Using HSE06 as implemented in Quantum ESPRESSO 7.5, we computed the band gaps of 12 crystals of space group P3m1, and the table shows them side by side. All geometries had first been relaxed with PBE, a different method from the one used here. No calculation is behind the mean atomic mass. The formula of each crystal determines it.

```
crystal  band gap (eV)  mean atomic mass (u)
LuYO3            5.790                  62.4
LaYO3            5.500                  55.2
YScO3            5.231                  36.4
ScAlN2           4.364                  25.0
YAlO3            4.223                  32.8
LaYS3            2.979                  64.8
SiC              2.743                  20.0
TiSi3C4          1.701                  22.5
HfSi5C6          1.682                  32.6
TiSi5C6          1.612                  21.7
ZrSi5C6          1.572                  25.3
CdHg2S3          0.614                 101.6
```

No clear link between mean atomic mass and band gap emerges from these rows. No simple trend in band gap appears down the group: TiSi5C6 1.612 eV, ZrSi5C6 1.572 eV, HfSi5C6 1.682 eV.